The volume per atom, bulk modulus and density of 7 crystals that contain calcium were calculated with SevenNet-0+D3(BJ) in SevenNet, and the results are collected in the following table.

\begin{tabular}{lrrr}
\hline
crystal & volume per atom (Å³) & bulk modulus (GPa) & density (g/cm³) \\
\hline
Ca2NCl (P-3m1) & 18.8 & 59.5 & 2.867 \\
BaSrCa2F8 (P2/m) & 16.0 & 70.4 & 3.961 \\
Ca12Bi2Sb3PO3 (Fmm2) & 24.6 & 48.0 & 4.321 \\
CaInAs (P3m1) & 26.4 & 49.1 & 4.814 \\
CaHfBr6 (Pmma) & 27.5 & 24.2 & 5.259 \\
CaZrI2O2 (P4mm) & 21.7 & 34.0 & 5.330 \\
SrCaHf2O6 (P4/mmm) & 13.8 & 169.6 & 6.986 \\
\hline
\end{tabular}

The volume per atom and the bulk modulus tend to move in opposite directions: where the volume per atom is larger, the bulk modulus is usually lower. A case that runs against it is CaInAs, whose volume per atom of 26.4 Å³ exceeds the 21.7 Å³ of CaZrI2O2, while its bulk modulus of 49.1 GPa is higher than the value for CaZrI2O2, 34.0 GPa. The bulk modulus ranges from 24.2 GPa for CaHfBr6 up to 169.6 GPa for SrCaHf2O6.